# Computed defect formation energy, outward shift of the neighbours and maximum shift of a host atom for magnesium vacancies in crystals that contain oxygen

Here we compare 16 magnesium vacancies in crystals that contain oxygen by their defect formation energy, outward shift of the neighbours and maximum shift of a host atom. Every value comes from a SevenNet-0 calculation in SevenNet.

```
crystal     crystal structure                                                                 defect  defect formation energy (eV)  mean outward shift of neighbours (Å)  max. shift of a host atom (Å)
MgSiO3                   C2/m                                           Mg vacancy, cell of 29 atoms                          7.33                                 0.015                           0.22
MgAl2O4                spinel                                           Mg vacancy, cell of 27 atoms                          8.40                                 0.074                           0.08
Mg2SiGeO6                  R3                             Mg vacancy (site 1 of 2), cell of 39 atoms                          7.27                                 0.089                           0.19
MgTi2O5                  Cmcm                                           Mg vacancy, cell of 47 atoms                          7.48                                 0.110                           0.15
Mg2GeO4                  Imma                             Mg vacancy (site 1 of 3), cell of 27 atoms                          8.50                                 0.112                           0.21
Mg2TiGeO6                  R3                             Mg vacancy (site 2 of 2), cell of 39 atoms                          7.69                                 0.117                           0.22
Mg2ZnO3                 P-3m1                             Mg vacancy (site 1 of 3), cell of 47 atoms                          6.71                                 0.123                           0.12
Mg2Ga3InO8               R-3m                                           Mg vacancy, cell of 27 atoms                          8.31                                 0.135                           0.19
MgO                  P6_3/mmc                                           Mg vacancy, cell of 31 atoms                          2.42                                 0.136                           0.14
MgTa2O6                Pmn2_1                                           Mg vacancy, cell of 35 atoms                          6.80                                 0.163                           0.22
MgGeO3                     Cm                             Mg vacancy (6-fold site), cell of 29 atoms                          7.11                                 0.192                           0.78
MgHf2ZnO6                  R3                                           Mg vacancy, cell of 39 atoms                          7.14                                 0.200                           0.24
MgZnCdO3               Cmc2_1                                           Mg vacancy, cell of 23 atoms                          7.68                                 0.245                           0.44
MgZnO2                     Cm  Mg vacancy, −2% biaxial strain in the (10-10) plane, cell of 31 atoms                          7.82                                 0.287                           0.50
Mg2ZnCdO4                P3m1                             Mg vacancy (site 2 of 2), cell of 31 atoms                          7.31                                 0.320                           0.56
Mg3Zn5O8                 P3m1                             Mg vacancy (site 2 of 3), cell of 47 atoms                          7.87                                 0.330                           0.58
```

The largest outward shift of the neighbours belongs to the Mg vacancy in Mg3Zn5O8 (0.330 Å) and the smallest to the Mg vacancy in MgSiO3 (0.015 Å). Where the maximum shift of a host atom is larger, the outward shift of the neighbours tends to be larger too.

The trend does not hold for the Mg vacancy in MgSiO3 and the Mg vacancy in Mg2ZnO3. The maximum shift of a host atom of the Mg vacancy in MgSiO3 (0.22 Å) exceeds that of the Mg vacancy in Mg2ZnO3 (0.12 Å), while the outward shift of the neighbours of the Mg vacancy in MgSiO3 (0.015 Å) is smaller than the 0.123 Å of the Mg vacancy in Mg2ZnO3. On average, the outward shift of the neighbours comes to 0.251 Å for the 6 crystals that contain zinc and to 0.114 Å for the rest. The defects carry no charge. Their energies treat atoms as exchanged with the pure elements.